For 8 crystals that contain silicon, the band gaps were calculated with LAK in VASP. The results follow. The crystal structures were relaxed beforehand with PBEsol. The mean atomic mass is not a computed result. It follows from the chemical formula.

| crystal | band gap (eV) | mean atomic mass (u) |
|---|---|---|
| Hf2SiGeO8 (I-4m2) | 5.9 | 48.8 |
| SiGeO4 (P-6m2) | 4.7 | 27.5 |
| Si3Ge3N8 (Pm) | 4.2 | 29.6 |
| Si3Ge (Fmm2) | 0.7 | 39.2 |
| SiPbAs2 (P3m1) | 0.0 | 96.3 |
| ZrTaSi2 (Pmc2_1) | 0.0 | 82.1 |
| Si2Ge2SnC (P3m1) | 0.0 | 55.4 |
| NiPtSi2 (Pmn2_1) | 0.0 | 77.5 |

Crystals with a larger band gap tend to have a lower mean atomic mass. An exception is Hf2SiGeO8. With a larger band gap than Si3Ge3N8 (5.9 eV and 4.2 eV), it has the higher mean atomic mass (48.8 u and 29.6 u). The 5 crystals that contain germanium have a mean band gap of 3.1 eV, against 0.0 eV for the others.